### Table of density of states near the Fermi level, volume per atom, lattice parameter b and lattice parameter c for crystals of space group Pnma

Ran 17 crystals of space group Pnma in the unnamed code with PBEsol. The table lists the resulting density of states near the Fermi level, volume per atom, lattice parameter b and lattice parameter c.

| crystal | DOS within 0.2 eV of the Fermi level (states/eV per atom) | volume per atom (Å³) | b (Å) | c (Å) |
|---|---|---|---|---|
| MoAs | 0.578 | 15.856 | 3.3293 | 6.383 |
| ZrSi | 0.269 | 17.284 | 3.7719 | 5.279 |
| ThSi | 0.722 | 23.527 | 4.0870 | 5.836 |
| CrP | 0.817 | 11.731 | 3.0180 | 5.890 |
| NiSn | 0.287 | 16.224 | 3.8363 | 5.836 |
| PtSi | 0.232 | 14.890 | 3.6073 | 5.913 |
| ThPd | 0.864 | 23.543 | 4.5224 | 5.786 |
| YNi | 0.742 | 19.370 | 4.0579 | 5.406 |
| TiSe | 0.541 | 16.833 | 3.4097 | 6.174 |
| TiSi | 0.297 | 14.501 | 3.6223 | 4.964 |
| TiAl | 0.630 | 15.819 | 4.4806 | 5.428 |
| NiSi | 0.257 | 11.800 | 3.3550 | 5.503 |
| FeP | 0.454 | 10.934 | 3.0049 | 5.709 |
| PtGe | 0.239 | 16.176 | 3.7072 | 6.084 |
| TiB | 0.497 | 10.398 | 3.0338 | 4.527 |
| RhGe | 0.434 | 14.816 | 3.2386 | 6.457 |
| RuSi | 0.657 | 13.280 | 2.9317 | 6.317 |

Checked volume per atom against density of states near the Fermi level. No clear relation in this set.